Each row of the table corresponds to one of 9 films with (110) faces and gives its electron affinity, ionisation energy and band gap. The values were calculated with PBEsol using the unnamed code.

```
crystal      crystal structure                    film  electron affinity (eV)  ionisation energy (eV)  band gap (eV)
SiGe(110)          zinc blende        15.7 Å, H-capped                   3.623                     4.4           0.77
Al3P2N(110)                  –  12 Å, N at the surface                   4.281                     4.8           0.55
LaH3(110)                Fm-3m                   7.8 Å                   1.858                     2.8           0.90
AlN(110)           zinc blende                   6.2 Å                   3.299                     5.8           2.50
C(110)                 diamond        13.8 Å, H-capped                   0.958                     3.0           2.03
AlP(110)           zinc blende                  11.6 Å                   4.577                     5.7           1.16
CuI(110)           zinc blende                  12.6 Å                   3.072                     4.6           1.55
MgVO3(110)                Cmcm                   9.3 Å                   3.454                     3.9           0.44
SnSeS(110)                   –   8 Å, S at the surface                   5.143                     5.8           0.67
```

As a rule, though not without exceptions, the crystals whose electron affinity is larger are also those whose ionisation energy is higher. One departure from this trend is Al3P2N(110): its electron affinity of 4.281 eV is larger than that of AlN(110) (3.299 eV), yet its ionisation energy, 4.8 eV, is lower than the 5.8 eV of AlN(110). The electron affinity is largest for SnSeS(110), with 5.143 eV, and smallest for C(110), with 0.958 eV.